This table covers 9 crystals that contain bismuth. For each, it gives the minimum optical phonon frequency and volume per atom. We calculated them with r2SCAN in the unnamed code.

```
crystal      structure  min. optical phonon at Γ (cm⁻¹)  volume per atom (Å³)
SrBiSbO6          P312                            109.6                 15.27
LaBiO4            C2/c                             92.5                 14.86
TaNbBi2           Imm2                             79.0                 22.93
ZrBi          P6_3/mmc                             65.5                 26.81
AlGaBiP           P3m1                             55.3                 25.66
LiBiTe2           R-3m                             41.2                 29.93
AlGa3Bi2As2         Cm                             37.2                 27.11
Mg2Bi           P6/mmm                           -116.7                 25.91
ScBiO3            R-3c                           -148.4                 13.10
```

The smallest volume per atom belongs to ScBiO3 (13.10 Å³). The largest belongs to LiBiTe2 (29.93 Å³). We find no clear link between the volume per atom and the minimum optical phonon frequency here. Among these crystals, 3 contain oxygen. Their mean volume per atom is 14.41 Å³. For the rest it is 26.39 Å³.

Negative values in the phonon table mark imaginary frequencies. Where they occur, the structure is not stable in this form.